## Data memo: mean nearest-neighbour distance, density and effective electron mass of crystals that contain lithium

Below are calculated values of mean nearest-neighbour distance, density and effective electron mass for 10 crystals that contain lithium. All calculations used r2SCAN in the unnamed code.

| crystal | structure | mean nearest-neighbour distance (Å) | density (g/cm³) | electron mass (mₑ) |
|---|---|---|---|---|
| Li3TaO4 | Pmn2_1 | 1.892 | 4.94 | 0.69 |
| LiMoBiO6 | Imma | 2.001 | 4.76 | 0.99 |
| Cs2LiSbI6 | Fm-3m | 3.243 | 4.43 | 0.36 |
| NaLiTeSe | P3m1 | 2.822 | 3.78 | 0.26 |
| NaLiSe2 | P6_3/mmc | 2.681 | 3.50 | 0.37 |
| NaLiSe2 | P-3m1 | 2.661 | 3.46 | 0.31 |
| CsLiCrO4 | F-43m | 1.921 | 3.18 | 3.68 |
| LiScO2 | R-3m | 1.854 | 2.79 | 0.60 |
| Li3PS4 | I-42m | 2.201 | 1.91 | 1.14 |
| Li8S3O | Pm-3m | 2.251 | 1.74 | 0.46 |

Crystals with a larger mean nearest-neighbour distance mostly have a smaller effective electron mass. One exception is Li3PS4 against LiScO2: Li3PS4 has the larger mean nearest-neighbour distance (2.201 Å against 1.854 Å), yet its effective electron mass is larger (1.14 mₑ against 0.60 mₑ). With a mean nearest-neighbour distance of 1.892 Å for Li3TaO4 and 1.921 Å for CsLiCrO4, the two are almost equal in mean nearest-neighbour distance. Their effective electron mass, at 0.69 mₑ and 3.68 mₑ, is not.